### Calculated mean nearest-neighbour distance and formation energy for crystals that contain gold

The mean nearest-neighbour distance and formation energy given below were computed for 8 crystals that contain gold at the PBE+D3(BJ) level, with VASP used for all runs.

```json
[
  {"crystal": "TlAuCl4", "structure": "C2/m", "mean nearest-neighbour distance (Å)": 2.6457, "formation energy (eV/atom)": -0.46},
  {"crystal": "InAuO2", "structure": "P4mm", "mean nearest-neighbour distance (Å)": 2.2135, "formation energy (eV/atom)": -0.31},
  {"crystal": "AuCl", "structure": "I4_1/amd", "mean nearest-neighbour distance (Å)": 2.3136, "formation energy (eV/atom)": -0.20},
  {"crystal": "AlGaAu2Se3S", "structure": "P3m1", "mean nearest-neighbour distance (Å)": 2.5417, "formation energy (eV/atom)": -0.19},
  {"crystal": "InAuSeS", "structure": "Pmm2", "mean nearest-neighbour distance (Å)": 2.6416, "formation energy (eV/atom)": -0.12},
  {"crystal": "GaAuTeSe", "structure": "R3m", "mean nearest-neighbour distance (Å)": 2.5359, "formation energy (eV/atom)": -0.08},
  {"crystal": "In2AgAu2", "structure": "P3m1", "mean nearest-neighbour distance (Å)": 2.9480, "formation energy (eV/atom)": 0.04},
  {"crystal": "AuSbS2", "structure": "P3m1", "mean nearest-neighbour distance (Å)": 2.4495, "formation energy (eV/atom)": 0.05}
]
```

The largest mean nearest-neighbour distance in the table is found for In2AgAu2 (2.9480 Å), and the smallest mean nearest-neighbour distance for InAuO2 (2.2135 Å). No consistent tendency linking mean nearest-neighbour distance to formation energy can be made out from these data. The formation energy of TlAuCl4 (−0.46 eV/atom) and that of InAuSeS (−0.12 eV/atom) differ clearly, even though their mean nearest-neighbour distance is almost the same (2.6457 Å and 2.6416 Å).